### Density and lattice parameter a computed for a set of crystals of space group P-42m that contain oxygen

The values of density and lattice parameter a shown here for 10 crystals of space group P-42m that contain oxygen were obtained from calculations with SevenNet-0, run in SevenNet 0.13.0. The mean atomic mass depends only on the formula of a crystal and is therefore not part of the calculated results.

\begin{tabular}{lrrr}
\hline
crystal & density (g/cm³) & a (Å) & mean atomic mass (u) \\
\hline
LiAgO & 4.71 & 4.5275 & 43.6 \\
MgZn2CuO4 & 4.77 & 4.5831 & 35.3 \\
HfGe3O8 & 6.98 & 4.7515 & 43.7 \\
MgZn2SnO4 & 4.98 & 4.8532 & 42.2 \\
HfTi3O8 & 6.05 & 4.8769 & 37.5 \\
ZrHf2TiO8 & 7.85 & 5.0757 & 52.0 \\
ZrHf3O8 & 9.17 & 5.0991 & 62.9 \\
Hf2TiNbO8 & 7.97 & 5.1026 & 52.1 \\
InAgO & 6.32 & 5.1100 & 79.6 \\
NaLaTi4Pb2O12 & 6.55 & 5.5392 & 48.0 \\
\hline
\end{tabular}

The lattice parameter a ranges from 4.5275 Å for LiAgO to 5.5392 Å for NaLaTi4Pb2O12. There is a general tendency for a larger lattice parameter a to go with a higher mean atomic mass. A departure from this pattern is seen for NaLaTi4Pb2O12 and ZrHf3O8. Their lattice parameters a are 5.5392 Å and 5.0991 Å, so NaLaTi4Pb2O12 has the larger lattice parameter a, but the mean atomic masses are 48.0 u and 62.9 u, so the mean atomic mass of NaLaTi4Pb2O12 is lower. Although the lattice parameter a of Hf2TiNbO8 (5.1026 Å) is close to that of InAgO (5.1100 Å), the two differ noticeably in mean atomic mass, with 52.1 u against 79.6 u. The mean lattice parameter a is 5.1486 Å for the 4 crystals that contain titanium and 4.8207 Å for all other entries.